**Calculated maximum atomic spin moment and gap between filled and empty levels of carbon-doped crystals that contain nitrogen**

The values below are calculated, not measured. They give the maximum atomic spin moment and gap between filled and empty levels of 9 carbon-doped crystals that contain nitrogen, from mBJ runs in VASP 6.6.1. The atomic positions and cells had been relaxed with PBE before these runs.

```
crystal	crystal structure	defect	max. spin moment of an atom (μB)	gap between filled and empty levels (eV)
Si2GeN4	I-42d	C-doped, cell of 28 atoms	0.423	2.599
Si3Ge3N8	P-6	C-doped, cell of 28 atoms	0.420	2.633
Si3N4	P31c	C-doped, cell of 28 atoms	0.417	1.780
AlB2N3	Imm2	C-doped, cell of 30 atoms	0.412	2.259
Li16Nb2N8O	R-3	C-doped, cell of 27 atoms	0.407	0.000
YScGaN3	P3m1	C-doped, cell of 24 atoms	0.346	0.788
Al5GaN6	Cm	C-doped, cell of 36 atoms	0.345	1.769
AlN	wurtzite	C-doped, cell of 36 atoms	0.336	1.778
GaN	wurtzite	C-doped, cell of 36 atoms	0.298	0.000
```

The table shows a trend. When the gap between filled and empty levels is larger, the maximum atomic spin moment is mostly larger too. C-doped Li16Nb2N8O and C-doped AlN are a counterexample. With 1.778 eV against 0.000 eV, C-doped AlN has the larger gap between filled and empty levels. But its maximum atomic spin moment is smaller: 0.336 μB, against 0.407 μB for C-doped Li16Nb2N8O. The gap between filled and empty levels averages 2.337 eV over the 3 crystals that contain silicon. Over the other crystals it averages 1.099 eV.